## Crystals of three elements and their calculated net spin moments per atom

For 7 crystals of three elements the table gives net spin moments per atom. The numbers were calculated with LDA, run in FLEUR. The crystal structures were relaxed beforehand with PBEsol, a different method from the one used here. Mean atomic mass is read off the composition, so it is not a result of the runs.

```json
[
  {"crystal": "Ti3VO6 (R3)", "net moment per atom (μB)": 0.11, "mean atomic mass (u)": 29.1},
  {"crystal": "FeNi6Pt (Fm-3m)", "net moment per atom (μB)": 0.85, "mean atomic mass (u)": 75.4},
  {"crystal": "FeNiB2 (Imma)", "net moment per atom (μB)": 0.16, "mean atomic mass (u)": 34.0},
  {"crystal": "TiCrN2 (Fd-3m)", "net moment per atom (μB)": 0.44, "mean atomic mass (u)": 32.0},
  {"crystal": "SmCuSn (P6_3mc)", "net moment per atom (μB)": 1.84, "mean atomic mass (u)": 110.9},
  {"crystal": "LaFeS3 (cubic perovskite)", "net moment per atom (μB)": 0.51, "mean atomic mass (u)": 58.2},
  {"crystal": "CrPdPt2 (P4/mmm)", "net moment per atom (μB)": 0.63, "mean atomic mass (u)": 137.1}
]
```

On the whole, the crystals with a higher mean atomic mass are also the ones with a larger net spin moment per atom. Compare FeNiB2 and TiCrN2. The mean atomic mass of FeNiB2 is higher (34.0 u against 32.0 u), but its net spin moment per atom is smaller (0.16 μB against 0.44 μB). The largest net spin moment per atom belongs to SmCuSn, at 1.84 μB, and the smallest net spin moment per atom to Ti3VO6, at 0.11 μB.